# Table of ionisation energy, electron affinity and band gap for a set of films with (11-20) faces

The table below lists the ionisation energy, electron affinity and band gap of 8 films with (11-20) faces, all calculated with vdW-DF-C09 in SIESTA. Structural relaxation was done in a separate step with PBEsol, ahead of these calculations.

\begin{tabular}{lrrrrr}
\hline
crystal & crystal structure & film & ionisation energy (eV) & electron affinity (eV) & band gap (eV) \\
\hline
LiTaO3(11-20) & R3c & 7.7 Å & 7.0 & 3.99 & 3.043 \\
InBAsP(11-20) & P3m1 & 7.4 Å & 4.9 & 4.13 & 0.775 \\
MgZn3O4(11-20) & P3m1 & 6.5 Å & 6.0 & 4.01 & 1.956 \\
CdPbSeS(11-20) & R3m & 6.1 Å & 5.2 & 3.15 & 2.084 \\
GaAs(11-20) & wurtzite & 4.0 Å & 5.4 & 3.64 & 1.795 \\
MgGeN2(11-20) & P3m1 & 6.4 Å & 4.9 & 3.83 & 1.108 \\
NaSnN(11-20) & P6\_3mc & 10.0 Å & 3.3 & 2.49 & 0.770 \\
CdSnP2(11-20) & R3m & 4.2 Å & 5.4 & 4.09 & 1.350 \\
\hline
\end{tabular}

Crystals with a higher ionisation energy mostly have a larger band gap as well, though the trend is not strict. Not every crystal fits, though. GaAs(11-20) has an ionisation energy of 5.4 eV against 5.2 eV for CdPbSeS(11-20), but its band gap, at 1.795 eV, is smaller than the 2.084 eV of CdPbSeS(11-20). The ionisation energy spans from 3.3 eV for NaSnN(11-20) up to 7.0 eV for LiTaO3(11-20).